# Calculated ionisation energy, band gap and surface energy relative to the bulk and H2 of films with (10-10) faces

The table lists the ionisation energy, band gap and surface energy relative to the bulk and H2 of 6 films with (10-10) faces, calculated with PBE in GPAW 26.7.0.

```
crystal       crystal structure              film  ionisation energy (eV)  band gap (eV)  surface energy against bulk and H2 (J/m²)
C(10-10)               P6_3/mmc   4.4 Å, H-capped                    3.59            2.5                                     -0.701
Si3Sn(10-10)              P-3m1   7.0 Å, H-capped                    4.40            0.6                                      0.111
Ge(10-10)                   R-3   9.4 Å, H-capped                    4.49            0.3                                      0.386
GeSn(10-10)               P-3m1   3.8 Å, H-capped                    4.59            0.4                                      0.280
SiC(10-10)             wurtzite  13.4 Å, H-capped                    4.93            2.6                                     -0.060
SiGe(10-10)                R-3m   5.7 Å, H-capped                    4.94            1.6                                      0.341
```

At 0.386 J/m², the surface energy relative to the bulk and H2 of Ge(10-10) is the highest. At -0.701 J/m², that of C(10-10) is the lowest. As a tendency, the band gap is smaller where the surface energy relative to the bulk and H2 is higher. Compare SiC(10-10) and C(10-10): SiC(10-10) has the higher surface energy relative to the bulk and H2 (-0.060 J/m², -0.701 J/m²), but the larger band gap (2.6 eV, 2.5 eV).